## Results for crystals of space group I-42m: formation energy and lattice parameter a

The table below lists the formation energy and lattice parameter a of 7 crystals of space group I-42m, all calculated with vdW-DF3-opt2 in Quantum ESPRESSO 7.5.

| crystal | formation energy (eV/atom) | a (Å) |
|---|---|---|
| AlAgHg2Se4 | -0.3935 | 6.0616 |
| GaCd2AgS4 | -0.6500 | 5.7993 |
| Zn2AlAgSe4 | -0.6653 | 5.7811 |
| BeAg2PbS4 | -0.3966 | 5.4456 |
| HfBeAg2S4 | -0.8507 | 5.3921 |
| BeAg2SnS4 | -0.5022 | 5.2527 |
| BeAg2GeS4 | -0.4833 | 5.0566 |

For these crystals, knowing the lattice parameter a tells you little about the formation energy. If we split the table, the 4 crystals that contain beryllium average 5.2867 Å in lattice parameter a, and the remaining ones 5.8807 Å. The largest lattice parameter a in the table belongs to AlAgHg2Se4 (6.0616 Å), the smallest lattice parameter a to BeAg2GeS4 (5.0566 Å).